# Calculated minimum direct gap, mean nearest-neighbour distance, ionisation energy and electron affinity of films that contain sulfur

This table gives calculated values of the minimum direct gap, mean nearest-neighbour distance, ionisation energy and electron affinity for 9 films that contain sulfur. The calculations were carried out with PBE in GPAW.

```json
[
  {"crystal": "YPbPS(110)", "crystal structure": "P4/mmm", "film": "5.8 Å", "minimum direct gap (eV)": 0.6, "mean nearest-neighbour distance (Å)": 2.7448, "ionisation energy (eV)": 3.201, "electron affinity (eV)": 2.882},
  {"crystal": "AgBiS(010)", "crystal structure": "Pnma", "film": "6.6 Å", "minimum direct gap (eV)": 0.7, "mean nearest-neighbour distance (Å)": 2.4744, "ionisation energy (eV)": 4.825, "electron affinity (eV)": 4.299},
  {"crystal": "CdSbS2Cl(001)", "crystal structure": "Pnma", "film": "19.2 Å", "minimum direct gap (eV)": 0.9, "mean nearest-neighbour distance (Å)": 2.5350, "ionisation energy (eV)": 5.410, "electron affinity (eV)": 4.506},
  {"crystal": "Ge4Se5S3(100)", "crystal structure": "C2", "film": "15.3 Å", "minimum direct gap (eV)": 1.4, "mean nearest-neighbour distance (Å)": 2.3148, "ionisation energy (eV)": 5.749, "electron affinity (eV)": 4.351},
  {"crystal": "NaS(10-10)", "crystal structure": "P-62m", "film": "4.4 Å", "minimum direct gap (eV)": 1.6, "mean nearest-neighbour distance (Å)": 2.4379, "ionisation energy (eV)": 3.525, "electron affinity (eV)": 2.434},
  {"crystal": "Zn2CdSeS2(100)", "crystal structure": "Imm2", "film": "8.0 Å", "minimum direct gap (eV)": 1.8, "mean nearest-neighbour distance (Å)": 2.3701, "ionisation energy (eV)": 5.867, "electron affinity (eV)": 4.029},
  {"crystal": "MgPbSeS(11-20)", "crystal structure": "R3m", "film": "8.1 Å", "minimum direct gap (eV)": 2.1, "mean nearest-neighbour distance (Å)": 2.5557, "ionisation energy (eV)": 5.171, "electron affinity (eV)": 3.252},
  {"crystal": "Cd2SeS(11-20)", "crystal structure": "P3m1", "film": "4.3 Å", "minimum direct gap (eV)": 2.2, "mean nearest-neighbour distance (Å)": 2.5082, "ionisation energy (eV)": 6.030, "electron affinity (eV)": 3.816},
  {"crystal": "MgZnSeS(11-20)", "crystal structure": "P3m1", "film": "4.1 Å", "minimum direct gap (eV)": 3.1, "mean nearest-neighbour distance (Å)": 2.3341, "ionisation energy (eV)": 6.321, "electron affinity (eV)": 3.238}
]
```

A higher ionisation energy usually goes together with a larger minimum direct gap in this table. A case that does not fit is that of CdSbS2Cl(001) and NaS(10-10). The ionisation energy is 5.410 eV for CdSbS2Cl(001) and 3.525 eV for NaS(10-10), and the minimum direct gap is 0.9 eV and 1.6 eV, so the crystal with the higher ionisation energy here has the smaller minimum direct gap. Of all the entries, YPbPS(110) shows the lowest ionisation energy and MgZnSeS(11-20) the highest, with values of 3.201 eV and 6.321 eV respectively. The 5 crystals that contain selenium have a mean ionisation energy of 5.828 eV, compared with 4.240 eV for the others.